## Computed lattice parameter a and maximum zone-centre phonon frequency without LO shift of crystals of space group P312

The following table holds the lattice parameter a and maximum zone-centre phonon frequency without LO shift of 7 crystals of space group P312. All values come from calculations with HSE06 in the unnamed plane-wave code.

```
crystal   a (Å)  max. phonon at Γ, no LO shift (cm⁻¹)
SrBiAsO6  5.218                                 683.0
TaAl10W   4.920                                 401.1
TiAl10W   4.906                                 391.2
NbAl10W   4.921                                 399.9
SrReTeO6  5.389                                 721.6
SrMoTeO6  5.387                                 727.4
SrMnTeO6  5.065                                 721.9
```

Sorting by maximum zone-centre phonon frequency without LO shift, we find that the lattice parameter a mostly rises along with it. A case that does not fit is the comparison of TaAl10W (maximum zone-centre phonon frequency without LO shift 401.1 cm⁻¹, lattice parameter a 4.920 Å) with NbAl10W (maximum zone-centre phonon frequency without LO shift 399.9 cm⁻¹, lattice parameter a 4.921 Å), where the higher maximum zone-centre phonon frequency without LO shift is accompanied by a smaller lattice parameter a.